For 17 crystals of space group R3 that contain oxygen, the band gap on the k-point mesh and formation energy given below were calculated with PBE+U, using VASP 6.6.1. Zero stands for any gap under 0.1 eV.

| crystal | gap on the k-point mesh (eV) | formation energy (eV/atom) |
|---|---|---|
| KFeP3O9 | 3.7 | −2.582 |
| Fe3PO4F3 | 3.4 | −2.274 |
| Cr3InO6 | 2.6 | −2.232 |
| AlCo3B6O15 | 2.6 | −2.409 |
| Nb6FePb2O18 | 2.4 | −2.716 |
| NaNbCr2O6 | 2.3 | −2.518 |
| VMn3O4F3 | 2.2 | −2.447 |
| Na2VTeO6 | 1.9 | −2.077 |
| CoNi2SbO6 | 1.7 | −1.450 |
| Cr2BiSbO6 | 1.7 | −1.966 |
| VNiBi2O6 | 1.2 | −1.809 |
| VPt3O4F3 | 1.1 | −1.272 |
| Co2RhSbO6 | 0.9 | −1.456 |
| Li4VAg3O6 | 0.8 | −1.521 |
| CrRh2BiO6 | 0.6 | −1.481 |
| V2FeCuO6 | 0.4 | −1.924 |
| Mn2AlReO6 | 0.0 | −2.267 |

The formation energy ranges from −2.716 eV/atom for Nb6FePb2O18 to −1.272 eV/atom for VPt3O4F3. The table shows a tendency for the band gap on the k-point mesh and the formation energy to vary in opposite directions.

CoNi2SbO6 departs from this tendency: its band gap on the k-point mesh is larger than that of Mn2AlReO6 (1.7 eV against 0.0 eV), yet its formation energy is higher (−1.450 eV/atom against −2.267 eV/atom). VPt3O4F3 and V2FeCuO6 also run counter to the tendency. Although VPt3O4F3 has the larger band gap on the k-point mesh, at 1.1 eV compared with 0.4 eV, its formation energy of −1.272 eV/atom is higher than the −1.924 eV/atom of V2FeCuO6. The 3 crystals that contain antimony have a mean formation energy of −1.624 eV/atom, the others a mean of −2.109 eV/atom. It cannot be inferred from these calculations that all of the crystals are obtainable in practice, and some have so far been proposed only theoretically.